### Computed effective electron mass and effective hole mass of crystals of space group Cmmm

For 13 crystals of space group Cmmm, the effective electron mass and effective hole mass given below were calculated with PBE using CP2K.

| crystal | electron mass (mₑ) | hole mass (mₑ) |
|---|---|---|
| LuSc2Al3O9 | 0.7 | 0.7 |
| SrCaZr2O6 | 0.5 | 1.3 |
| SiTeO4 | 1.0 | 0.5 |
| ScNbO4 | 0.9 | 2.1 |
| Ge3SnO8 | 0.2 | 1.5 |
| Si3GeO8 | 0.4 | 1.4 |
| NbGaO4 | 0.6 | 1.8 |
| SiGe2SnO8 | 0.2 | 1.6 |
| YSc2Al3O9 | 0.7 | 0.7 |
| NbBiO4 | 0.6 | 0.4 |
| ScAlGaN3 | 0.3 | 0.4 |
| La2YAl3O9 | 0.5 | 0.8 |
| GeSnO4 | 0.1 | 1.5 |

In these crystals, the effective hole mass and the effective electron mass do not appear to be related in any clear way. SiTeO4 shows the largest effective electron mass in the table (1.0 mₑ), while GeSnO4 shows the smallest effective electron mass (0.1 mₑ).